Results for crystals of space group Immm: formation energy, density and volume per atom

Using the unnamed code, the formation energy, density and volume per atom of 13 crystals of space group Immm were calculated with r2SCAN. The results are tabulated below. The mean atomic mass is not a calculated result. It follows directly from the chemical formula.

| crystal | mean atomic mass (u) | formation energy (eV/atom) | density (g/cm³) | volume per atom (Å³) |
|---|---|---|---|---|
| SnPb2TeSe2 | 136.4 | -0.520 | 7.448 | 30.42 |
| HfTa6C7 | 96.3 | -0.809 | 14.189 | 11.27 |
| HfTa2C3 | 96.1 | -0.901 | 13.876 | 11.50 |
| Hf3CN2 | 95.9 | -1.704 | 13.387 | 11.90 |
| Zr4HfSe10 | 88.9 | -1.195 | 6.231 | 23.69 |
| Ta3Mo2C5 | 79.5 | -0.404 | 12.194 | 10.82 |
| KAg2Cl3 | 60.2 | -1.148 | 4.151 | 24.08 |
| Zr4HfS10 | 57.6 | -1.515 | 4.704 | 20.33 |
| HfNb3O8 | 48.8 | -2.950 | 6.742 | 12.01 |
| Zr4TiO10 | 38.2 | -3.540 | 5.961 | 10.64 |
| LaCr2B6 | 34.2 | -0.497 | 5.953 | 9.54 |
| YAl2N3 | 30.8 | -1.332 | 4.818 | 10.62 |
| Ti2VC3 | 30.5 | -0.896 | 5.223 | 9.68 |

The formation energy ranges from -3.540 eV/atom for Zr4TiO10 to -0.404 eV/atom for Ta3Mo2C5. Across the table, the formation energy shows no clear dependence on the mean atomic mass. The mean formation energy is -2.083 eV/atom for the 3 crystals that contain zirconium and -1.116 eV/atom for all others.